Crystals of four elements: shear modulus, maximum zone-centre phonon frequency without LO shift and elastic constant C12

Consider 8 crystals of four elements. For each of them, shear modulus, maximum zone-centre phonon frequency without LO shift and elastic constant C12 were calculated with PET-MAD-S 1.6, using UPET, and the results are collected in the table.

```
crystal     structure  shear modulus (GPa)  max. phonon at Γ, no LO shift (cm⁻¹)  C12 (GPa)
AlGa3In4N8        P-4                79.98                                694.99      131.9
ScAl2GaN4        P3m1                78.65                                804.46      117.3
Y4AlGa3N8         P-4                56.59                                715.06      100.7
Ti4InSnC2       P-6m2                89.45                                591.94       68.4
Mg3Zn3SeS5       P3m1                25.32                                411.52       49.0
NaAlSeS           R3m                10.65                                606.98       25.7
KNaGeF6         F-43m                21.49                                621.50       18.3
NaSr2SiCl        P4mm                10.48                                258.53        5.2
```

Elastic constant C12 and maximum zone-centre phonon frequency without LO shift tend to move together here, a higher elastic constant C12 mostly coming with a higher maximum zone-centre phonon frequency without LO shift. Compare Ti4InSnC2 with KNaGeF6. With 68.4 GPa against 18.3 GPa, Ti4InSnC2 has the higher elastic constant C12, and still its maximum zone-centre phonon frequency without LO shift is lower: 591.94 cm⁻¹ against 621.50 cm⁻¹.

Of all entries, ScAl2GaN4 shows the highest maximum zone-centre phonon frequency without LO shift (804.46 cm⁻¹), while NaSr2SiCl shows the lowest (258.53 cm⁻¹). Among the crystals, 3 contain gallium. Their mean maximum zone-centre phonon frequency without LO shift is 738.17 cm⁻¹, while that of the others is 498.09 cm⁻¹.